## Band gap, formation energy and mean nearest-neighbour distance: calculated values for crystals that contain sulfur

The 8 crystals that contain sulfur in this table are compared by band gap, formation energy and mean nearest-neighbour distance. The calculations used LDA and were run in CP2K.

| crystal | band gap (eV) | formation energy (eV/atom) | mean nearest-neighbour distance (Å) |
|---|---|---|---|
| BiSbS2 (P3m1) | 0.000 | −0.2829 | 2.774 |
| In4SeS3 (Pm-3m) | 0.000 | −0.5317 | 2.803 |
| VSnS4 (P2/m) | 0.000 | −0.6991 | 2.376 |
| Pb4TeS3 (Pm-3m) | 0.000 | −0.4723 | 2.982 |
| Mg2Zn2TeS3 (P3m1) | 0.000 | −0.9311 | 2.405 |
| Sb2TeSeS (R3m) | 0.248 | −0.1712 | 2.820 |
| Ge2TeS (Cm) | 0.469 | −0.1844 | 2.562 |
| Cd2SeS (C2) | 0.585 | −0.5963 | 2.540 |

Sorted by mean nearest-neighbour distance, the crystals fall roughly into the same order by formation energy. A larger mean nearest-neighbour distance usually comes with a higher formation energy. In4SeS3 and Ge2TeS run against this tendency. Although the mean nearest-neighbour distance of In4SeS3 is larger, 2.803 Å as against 2.562 Å, its formation energy (−0.5317 eV/atom) is lower than that of Ge2TeS (−0.1844 eV/atom). The mean nearest-neighbour distance is largest for Pb4TeS3 (2.982 Å) and smallest for VSnS4 (2.376 Å).